# Calculated distance to the site's neighbours and change in volume per atom of sulfur-doped crystals that contain nitrogen

PBE calculations in GPAW give the distance to the site's neighbours and change in volume per atom shown below for 15 sulfur-doped crystals that contain nitrogen.

\begin{tabular}{lrrrr}
\hline
crystal & crystal structure & defect & mean distance to neighbours (Å) & change in volume (\%) \\
\hline
YScInN3 & Cmcm & S-doped, cell of 24 atoms & 2.5922 & 6.23 \\
ZnGeN2 & R3m & S-doped, cell of 28 atoms & 2.3602 & 5.91 \\
Ge5SnN8 & R-3m & S-doped, cell of 28 atoms & 2.3469 & 5.41 \\
ScAl5N6 & R3 & S-doped, cell of 24 atoms & 2.3665 & 5.30 \\
SiGe5N8 & R-3m & S-doped, cell of 28 atoms & 2.2731 & 5.14 \\
Si3Ge3N8 & Imm2 & S-doped, cell of 28 atoms & 2.2623 & 4.96 \\
ScAl3N4 & Pm-3m & S-doped, cell of 32 atoms & 2.3299 & 4.79 \\
CdSiN2 & R3m & S-doped, cell of 28 atoms & 2.1120 & 4.78 \\
ZnSiN2 & R3m & S-doped, cell of 28 atoms & 2.1166 & 4.53 \\
BN & wurtzite & S-doped, cell of 36 atoms & 1.8045 & 4.32 \\
Hf3N4 & I-43d & S-doped, cell of 28 atoms & 2.5576 & 4.22 \\
HfN & rock salt & S-doped, cell of 32 atoms & 2.4669 & 3.09 \\
YSc4N5 & C2/m & S-doped, cell of 30 atoms & 2.4633 & 3.05 \\
Al2PN & P3m1 & S-doped, cell of 36 atoms & 2.3454 & 0.36 \\
B2AsN & P-4m2 & S-doped, cell of 32 atoms & 1.9361 & -1.13 \\
\hline
\end{tabular}

Here the change in volume per atom and the distance to the site's neighbours are not clearly related. With 6.23 %, S-doped YScInN3 tops the table in change in volume per atom. At the bottom is S-doped B2AsN, with -1.13 %.